Films with (010) faces: surface energy and work function

All of the numbers in the following table come from calculations with r2SCAN, run in GPAW 26.7.0. They give the surface energy and work function of 8 films with (010) faces.

```
crystal,crystal structure,film,surface energy (J/m²),work function (eV)
Ta2MoCN2(010),Amm2,13.6 Å,3.55,4.5
Ta2W2Mo(010),Cm,9.0 Å,3.07,4.7
TaNbAsP(010),Imm2,10.2 Å,2.65,4.7
HfPtSi(010),Pnma,3.9 Å,2.15,4.4
NiPtSi2(010),Pmc2_1,5.8 Å,2.10,4.7
NiSi(010),Pmmn,8.1 Å,1.74,5.0
TiGe2(010),Fddd,8.5 Å,1.34,4.5
Sn3Te2Se(010),C2/m,6.6 Å,0.46,4.3
```

For these crystals, the surface energy varies without any clear link to the work function. Reading down the column, we find that the work function is largest for NiSi(010), at 5.0 eV, and smallest for Sn3Te2Se(010), at 4.3 eV.